The density and volume per atom given here for 13 crystals of space group P4/mmm that contain sulfur were obtained by calculation, with PBEsol as the method and SIESTA as the code. No calculation is needed for the mean atomic mass, since it follows from the formula alone.

```
crystal     mean atomic mass (u)  density (g/cm³)  volume per atom (Å³)
La2TeS                    109.37            6.219                29.201
SnPb3S4                   108.57            7.030                25.645
CdPbSeS                   107.66            7.338                24.364
YPbS2                      90.06            6.402                23.359
ZnPbS2                     84.17            6.485                21.554
LaYS2                      72.98            5.337                22.707
BaNa4S2I2                  60.80            2.997                33.687
BaRuSO2                    60.49            6.415                15.659
TaNbS2F4                   51.75            4.480                19.179
BaNa4S2Br2                 50.36            2.687                31.121
BaNa4S2Cl2                 40.48            2.277                29.514
Mg2SeS                     39.91            3.447                19.224
MoS2O9                     25.34            3.592                11.715
```

- Of the crystals in the table, CdPbSeS has the highest density, at 7.338 g/cm³, and BaNa4S2Cl2 the lowest density, at 2.277 g/cm³.
- The two properties tend to move together: where the mean atomic mass is higher, the density is usually higher too.
- The comparison between La2TeS and ZnPbS2 departs from this pattern, since La2TeS has the higher mean atomic mass, 109.37 u against 84.17 u, while its density is lower, 6.219 g/cm³ against 6.485 g/cm³.
- With a volume per atom of 29.201 Å³ against 21.554 Å³, the atoms of La2TeS take up more room than those of ZnPbS2. As density is the mean atomic mass divided by this volume, it is this difference that makes La2TeS the less dense crystal despite its heavier atoms.
- With one element stepping down its group through BaNa4S2Cl2 2.277 g/cm³, BaNa4S2Br2 2.687 g/cm³, BaNa4S2I2 2.997 g/cm³, the density rises from each member to the next.